Calculations with LDA in Quantum ESPRESSO 7.5 gave the volume per atom and band gap of 8 crystals that contain tellurium, which are collected in this table. The mean atomic mass was taken from the formula and was not calculated.

| crystal | volume per atom (Å³) | mean atomic mass (u) | band gap (eV) |
|---|---|---|---|
| CdHg3Te4 (P-43m) | 33.46 | 153.07 | 0.00 |
| SrSnTe2 (P4/mmm) | 32.77 | 115.38 | 0.32 |
| MgTe (R-3m) | 30.94 | 75.95 | 1.77 |
| MgZnHgTe3 (P3m1) | 30.89 | 112.18 | 0.40 |
| KAlTe2 (I4/mcm) | 29.51 | 80.32 | 1.49 |
| KAuTe (P6_3/mmc) | 29.06 | 121.22 | 0.00 |
| Cd6Te2SeS3 (P3m1) | 27.38 | 92.07 | 0.00 |
| ReWTe2S2 (P-6m2) | 20.56 | 114.89 | 0.00 |

In most cases, a larger band gap went with a lower mean atomic mass. SrSnTe2 and Cd6Te2SeS3 went against this. With a band gap of 0.32 eV, SrSnTe2 exceeded Cd6Te2SeS3, at 0.00 eV, yet the mean atomic mass of SrSnTe2 was 115.38 u and thus higher than the 92.07 u of Cd6Te2SeS3.